We calculated ionisation energy and minimum direct gap for 10 films with (100) faces. The method was LDA. The program was SIESTA. The results are listed below.

| crystal | crystal structure | film | ionisation energy (eV) | minimum direct gap (eV) |
|---|---|---|---|---|
| HfO2(100) | P4_2/nmc | 7.0 Å | 5.98 | 3.7 |
| Sr2TiSnO6(100) | I4/m | 5.5 Å | 5.49 | 3.3 |
| GeO2(100) | rutile | 4.5 Å | 8.68 | 2.5 |
| ZrHfO4(100) | Pmmn | 5.3 Å | 4.69 | 2.5 |
| Ga2O3(100) | C2/m | 6.0 Å | 7.39 | 2.3 |
| GeSn(100) | Pmna | 4.3 Å, H-capped | 4.98 | 1.9 |
| TaAlO4(100) | I-4m2 | 5.7 Å | 6.28 | 1.8 |
| B3PN2(100) | Imm2 | 8.3 Å | 6.15 | 1.8 |
| Cd2TeSe(100) | Pmn2_1 | 6.7 Å | 5.62 | 1.6 |
| SrCu2S2(100) | I4/mmm | 11.2 Å | 3.89 | 0.4 |

In this table, minimum direct gap and ionisation energy show no clear relation. The ionisation energy ranges from 3.89 eV for SrCu2S2(100) to 8.68 eV for GeO2(100).